Using VASP with LDA, we calculated the band gaps of 7 crystals of space group Pnma, and the results are collected in the table. Structures used here were relaxed beforehand with PBE+D3(BJ). Only the formula is needed for the mean atomic mass, so it is not a result of the calculations. With LDA, calculated band gaps usually come out smaller than measured values.

```
crystal  band gap (eV)  mean atomic mass (u)
BiSeCl           1.504                 107.8
Sb2Se3           0.694                  96.1
WTeSe            0.762                 130.1
Sb2Te3           0.296                 125.3
BiSCl            1.640                  92.2
BiClO            2.936                  86.8
GeF2             3.988                  36.9
```

In general, a larger band gap goes with a lower mean atomic mass in this table. For BiSeCl (band gap 1.504 eV, mean atomic mass 107.8 u) and Sb2Se3 (band gap 0.694 eV, mean atomic mass 96.1 u), the tendency fails: the larger band gap belongs to BiSeCl, yet its mean atomic mass is higher. Splitting the table, the 3 crystals that contain selenium average 0.987 eV in band gap, while the others average 2.215 eV.